Table of volume per atom and density of states near the Fermi level for crystals of three elements

Below are the volume per atom and density of states near the Fermi level of 13 crystals of three elements. None of these numbers are measured. They come from r2SCAN calculations done in VASP. The mean atomic mass column comes from the chemical formula alone, not from the calculations.

| crystal | volume per atom (Å³) | mean atomic mass (u) | DOS within 0.2 eV of the Fermi level (states/eV per atom) |
|---|---|---|---|
| SrGa2H2 (P-3m1) | 15.7 | 45.8 | 0.0 |
| Li2CdAg (F-43m) | 17.4 | 58.5 | 0.4 |
| Cu4TeSe5 (I4/m) | 18.6 | 77.7 | 0.5 |
| VGaO2 (R-3m) | 11.0 | 38.2 | 0.7 |
| ZnInB4 (Pmmm) | 10.2 | 37.2 | 0.1 |
| Al3Cu2Pt (Fmm2) | 14.0 | 67.2 | 0.3 |
| TiRuSi2 (P4/mmm) | 13.4 | 51.3 | 0.5 |
| Al2Ni5Cu (I4/mmm) | 11.1 | 51.4 | 0.7 |
| ZrTaW (Imma) | 19.3 | 152.0 | 1.2 |
| SiGe2C (P-4m2) | 16.4 | 46.3 | 0.0 |
| Zr2AsN (P4/mmm) | 16.5 | 67.8 | 0.4 |
| LaNiO3 (cubic perovskite) | 11.0 | 49.1 | 0.2 |
| AgHgH3 (cubic perovskite) | 11.8 | 62.3 | 0.2 |

On the whole, the volume per atom rises along with the mean atomic mass: where the mean atomic mass is higher, the volume per atom is usually larger too. Al2Ni5Cu and SrGa2H2 are a case where the trend breaks. Although Al2Ni5Cu has the higher mean atomic mass, at 51.4 u versus 45.8 u, its volume per atom is smaller, at 11.1 Å³ versus 15.7 Å³.